Minimum direct gap and energy above the bulk in a set of sheets that contain magnesium

For 14 sheets that contain magnesium the calculated minimum direct gap and energy above the bulk are given below. The calculations used PBE+D3(BJ) and were run in GPAW 26.7.0.

```
crystal           form  minimum direct gap (eV)  energy above the bulk (J/m²)
Mg2BrCl3  single layer                     5.62                          0.19
CaMg2Cl6  single layer                     5.56                          0.19
MgCdCl4       3 layers                     4.01                          0.20
MgCl2         3 layers                     5.84                          0.20
MgZnCl4       2 layers                     4.57                          0.21
MgZnBr4   single layer                     3.62                          0.21
MgBr2         4 layers                     4.59                          0.21
MgI2          2 layers                     3.97                          0.22
MgCdI4        2 layers                     2.54                          0.22
MgSn2O3       2 layers                     1.70                          0.33
MgPbO2        2 layers                     2.40                          0.34
MgAl2H8   single layer                     4.87                          0.37
MgZnH4O4  single layer                     2.55                          0.58
MgH2O2        3 layers                     3.43                          0.62
```

Crystals with a higher energy above the bulk tend to have a smaller minimum direct gap, though not in every case. For MgAl2H8 and MgZnBr4 the order is different: MgAl2H8 has the higher energy above the bulk (0.37 J/m² versus 0.21 J/m²), while its minimum direct gap (4.87 eV) is larger than that of MgZnBr4 (3.62 eV). Among the 3 crystals that contain hydrogen, the mean energy above the bulk is 0.52 J/m², compared with 0.23 J/m² for the remaining ones.